The table below lists the Poisson's ratio and volume per atom of 12 crystals that contain titanium, calculated with PET-OMat-S in UPET 0.3.1.

| crystal | structure | Poisson's ratio | volume per atom (Å³) |
|---|---|---|---|
| TiTaAl8Co2 | Imm2 | 0.3079 | 14.60 |
| Ca2TiCoO6 | P4/mmm | 0.2600 | 11.06 |
| ZrTiNb2B8 | Cmmm | 0.1591 | 9.39 |
| TiRuBi2O6 | R-3 | 0.3109 | 12.35 |
| Ti3V3C2N4 | C2/m | 0.2613 | 9.38 |
| TiCoF6 | P4/mmm | 0.3090 | 15.40 |
| Ti2VCN2 | I4mm | 0.2356 | 9.51 |
| TiNbCr2O8 | Cmmm | 0.2983 | 10.92 |
| Hf2Ti4CN | P-3m1 | 0.3350 | 15.16 |
| Ti2V2Si3Ge | Fmm2 | 0.3146 | 14.42 |
| TiNbAl3NiRu4 | Amm2 | 0.2923 | 14.12 |
| TiTaW2 | Cmm2 | 0.3730 | 16.79 |

The highest Poisson's ratio in the table belongs to TiTaW2, at 0.3730, while the lowest is that of ZrTiNb2B8, at 0.1591. As a general tendency, rather than a rule, the crystals with a higher Poisson's ratio are also those with a larger volume per atom. TiRuBi2O6 departs from this tendency: its Poisson's ratio is higher than that of TiTaAl8Co2 (0.3109 against 0.3079), yet its volume per atom is smaller (12.35 Å³ against 14.60 Å³). The mean Poisson's ratio is 0.2499 for the 3 crystals that contain niobium and 0.3008 for those that do not.